## Calculated values of distance to the site's neighbours and change in volume per atom for point defects in crystals that contain selenium

Using tblite, GFN1-xTB calculations were carried out for 10 point defects in crystals that contain selenium. The table holds their calculated distance to the site's neighbours and change in volume per atom.

```
crystal	crystal structure	defect	mean distance to neighbours (Å)	change in volume (%)
W3MoSe8	Pmm2	12.5% Br	2.8986	4.97
PtSe2	CdI2 type	In-doped, +2.4% biaxial strain in the (0001) plane, cell of 27 atoms	2.8805	3.50
Mo4Se3S5	Pm	20% Cl	2.8355	3.18
W3MoSe4S4	P-6m2	Cl-doped, cell of 36 atoms	2.7808	0.23
Bi2Se	I4_1/amd	P-doped, cell of 24 atoms	2.7043	0.21
W4SeS7	P3m1	14.3% Cl	2.6835	1.25
W2SeS3	P3m1	Cl-doped, cell of 24 atoms	2.6502	0.47
Mo4Se5S3	Pm	20% As	2.6182	-6.39
WMoSeS3	P3m1	25% Bi	2.5933	4.66
BeSe	zinc blende	12.5% I	2.4699	9.21
```

The change in volume per atom and the distance to the site's neighbours showed no evident connection across these crystals. W3MoSe8 with 12.5% Br had the largest distance to the site's neighbours, at 2.8986 Å, and BeSe with 12.5% I the smallest, at 2.4699 Å.